**Elemental crystals: calculated density and volume per atom**

I calculated the density and volume per atom of 11 elemental crystals with PBEsol+D4, using VASP, and collect the results in the table below.

```json
[
  {"crystal": "I (Cmce)", "density (g/cm³)": 5.71, "volume per atom (Å³)": 36.9},
  {"crystal": "I (Fmmm)", "density (g/cm³)": 6.06, "volume per atom (Å³)": 34.8},
  {"crystal": "Te (C2/m)", "density (g/cm³)": 6.99, "volume per atom (Å³)": 30.3},
  {"crystal": "Sb (hcp)", "density (g/cm³)": 8.01, "volume per atom (Å³)": 25.2},
  {"crystal": "Ge (I4_1/amd)", "density (g/cm³)": 6.72, "volume per atom (Å³)": 18.0},
  {"crystal": "Nb (fcc)", "density (g/cm³)": 8.63, "volume per atom (Å³)": 17.9},
  {"crystal": "Nb (bcc)", "density (g/cm³)": 8.87, "volume per atom (Å³)": 17.4},
  {"crystal": "Si (P6/mmm)", "density (g/cm³)": 3.23, "volume per atom (Å³)": 14.4},
  {"crystal": "Pd (hcp)", "density (g/cm³)": 12.28, "volume per atom (Å³)": 14.4},
  {"crystal": "Ir (fcc)", "density (g/cm³)": 23.00, "volume per atom (Å³)": 13.9},
  {"crystal": "Cu (hcp)", "density (g/cm³)": 9.51, "volume per atom (Å³)": 11.1}
]
```

On the whole, the volume per atom falls as the density rises: where the density is higher, the volume per atom is mostly smaller. I find a departure from this tendency in Sb and Si. The density is 8.01 g/cm³ for Sb and 3.23 g/cm³ for Si, so it is higher for Sb, yet the volume per atom of Sb, 25.2 Å³, is larger than the 14.4 Å³ of Si. The mean atomic mass of Sb is 121.8 u, against 28.1 u for Si. This difference is why Sb is the denser crystal, even though its volume per atom is the larger one. I find the largest volume per atom for I (Cmce) (36.9 Å³) and the smallest volume per atom for Cu (11.1 Å³).